This table holds the ionisation energy and electron affinity for 7 films that contain gallium. None of it is measured: the numbers were computed with SCAN, using VASP. The crystal structures were relaxed beforehand with PBEsol, not with the method used for these values.

| crystal | crystal structure | film | ionisation energy (eV) | electron affinity (eV) |
|---|---|---|---|---|
| GaPO4(100) | I-4 | 9.9 Å | 8.90 | 5.167 |
| GaIn3N4(010) | Cm | 6.9 Å | 5.63 | 4.744 |
| AlGa3AsP3(11-20) | R3m | 5.8 Å | 5.58 | 5.046 |
| GaSb(110) | zinc blende | 4.3 Å | 4.91 | 3.945 |
| AlGaInSb3(11-20) | P3m1 | 6.6 Å | 4.83 | 4.720 |
| ScAlGaN3(110) | I4mm | 8.6 Å | 4.27 | 2.367 |
| Sc2AlGaN4(110) | P4/mmm | 8.7 Å | 3.89 | 3.128 |

The ionisation energy ranges from 3.89 eV for Sc2AlGaN4(110) up to 8.90 eV for GaPO4(100). There is a rough trend in the table: a higher ionisation energy mostly comes with a larger electron affinity. Take GaIn3N4(010) (ionisation energy 5.63 eV, electron affinity 4.744 eV) and AlGa3AsP3(11-20) (ionisation energy 5.58 eV, electron affinity 5.046 eV). The first has the higher ionisation energy, but its electron affinity is smaller, which goes against the trend. Averaged over the 4 crystals that contain aluminium, the ionisation energy is 4.64 eV, compared with 6.48 eV for the remaining ones.